# Volume per atom and density computed for crystals that contain aluminium

Listed below are volume per atom and density for 10 crystals that contain aluminium. None of the values is measured, since all come from SevenNet-l3i5+D3(BJ) calculations in SevenNet 0.13.0.

\begin{tabular}{lrr}
\hline
crystal & volume per atom (Å³) & density (g/cm³) \\
\hline
LaScAl2O6 (I-42m) & 10.162 & 5.455 \\
Rb2KAlF6 (Fm-3m) & 16.591 & 3.513 \\
LaLuAl2O6 (R32) & 10.421 & 7.391 \\
GaAlAs2 (R3m) & 22.906 & 4.468 \\
Sr2NbAlO6 (P4/mmm) & 12.260 & 5.298 \\
Al4GaIn3N8 (P1) & 12.374 & 5.319 \\
GaAl3N4 (P3m1) & 10.673 & 4.020 \\
AlIn3N4 (Pm) & 14.300 & 6.205 \\
AlGaIn2P4 (Cm) & 22.729 & 4.112 \\
ScAlO3 (R32) & 10.140 & 3.928 \\
\hline
\end{tabular}

At 22.906 Å³, the volume per atom of GaAlAs2 is the largest in the set. At 10.140 Å³, that of ScAlO3 is the smallest. The volume per atom varies without a clear dependence on the density. Two quantities fix the density: mean atomic mass and volume per atom. The density is the first divided by the second. For mass in u and volume in Å³, the factor 1.6605 gives g/cm³. The mean volume per atom is 10.746 Å³ over the 4 crystals that contain oxygen. Over all other crystals it is 16.596 Å³.